### Values of volume per atom, density and density of states near the Fermi level in crystals of space group Amm2

This table covers 11 crystals of space group Amm2. Their volume per atom, density and density of states near the Fermi level were obtained from calculations with RPBE in SIESTA 5.4.2.

| crystal | volume per atom (Å³) | density (g/cm³) | DOS within 0.2 eV of the Fermi level (states/eV per atom) |
|---|---|---|---|
| NiIrSi | 13.25 | 11.7 | 0.81 |
| NiPtSi | 13.58 | 11.5 | 0.26 |
| W2SiGe3 | 15.43 | 11.0 | 0.26 |
| Ta2SiGe3 | 16.51 | 10.2 | 0.29 |
| Zr3CoPd2Ge3 | 17.36 | 8.1 | 0.61 |
| Ti3CoPd2Ge3 | 15.72 | 7.4 | 0.79 |
| HfTi3N2 | 13.52 | 7.2 | 0.50 |
| La2CdSn | 33.62 | 6.3 | 1.35 |
| La2GaCd | 30.66 | 6.2 | 1.12 |
| In3B5C | 13.45 | 5.6 | 0.24 |
| Mg3B5C | 9.49 | 2.7 | 0.15 |

La2CdSn shows the largest volume per atom in the table (33.62 Å³), while Mg3B5C shows the smallest volume per atom (9.49 Å³). The density of states near the Fermi level and the volume per atom tend to rise together in this table. Take NiIrSi and W2SiGe3. The density of states near the Fermi level of NiIrSi is higher, 0.81 states/eV per atom against 0.26 states/eV per atom, but its volume per atom, 13.25 Å³, is smaller than that of W2SiGe3, 15.43 Å³.